**Table of minimum direct gap, effective hole mass and effective electron mass for crystals that contain tungsten**

Calculated data: minimum direct gap, effective hole mass and effective electron mass of 12 crystals that contain tungsten. Method: r2SCAN+D3(BJ). Program: GPAW. The mean atomic mass is given for reference. It follows directly from the formula.

\begin{tabular}{lrrrr}
\hline
crystal & minimum direct gap (eV) & hole mass (mₑ) & mean atomic mass (u) & electron mass (mₑ) \\
\hline
W3MoS8 (R3m) & 1.86 & 0.67 & 75.33 & 0.7 \\
W3MoTeS7 (Cm) & 1.64 & 0.78 & 83.29 & 0.6 \\
W3MoTe2S6 (Pm) & 1.49 & 0.87 & 91.25 & 0.6 \\
WMoSe3S (P2\_1/m) & 1.45 & 0.86 & 91.46 & 0.8 \\
W3Se2S4 (Cm) & 1.56 & 0.70 & 93.08 & 0.6 \\
WSeS (Pm) & 1.35 & 0.73 & 98.29 & 0.5 \\
WSeS (P6\_3mc) & 1.77 & 0.71 & 98.29 & 0.5 \\
WMoSe4 (P-6m2) & 1.35 & 0.86 & 99.28 & 0.6 \\
WMoSe4 (Pmma) & 1.34 & 0.89 & 99.28 & 0.7 \\
W2Se3S (Cm) & 1.58 & 0.79 & 106.11 & 0.6 \\
W4Se7S (R3m) & 1.59 & 0.80 & 110.02 & 0.5 \\
WTeSe (P6\_3mc) & 1.40 & 0.93 & 130.14 & 0.5 \\
\hline
\end{tabular}

A larger minimum direct gap mostly goes with a smaller effective hole mass in this table. An example that breaks the trend is W3MoTe2S6, whose minimum direct gap of 1.49 eV is larger than the 1.35 eV of WSeS (Pm), but whose effective hole mass of 0.87 mₑ is larger than the 0.73 mₑ of WSeS (Pm).

Crystals that contain sulfur number 9. On average their minimum direct gap is 1.59 eV. For the remaining crystals it is 1.36 eV. The minimum direct gap of W3MoS8 is 1.86 eV, the largest here. The minimum direct gap of WMoSe4 (Pmma) is 1.34 eV, the smallest here.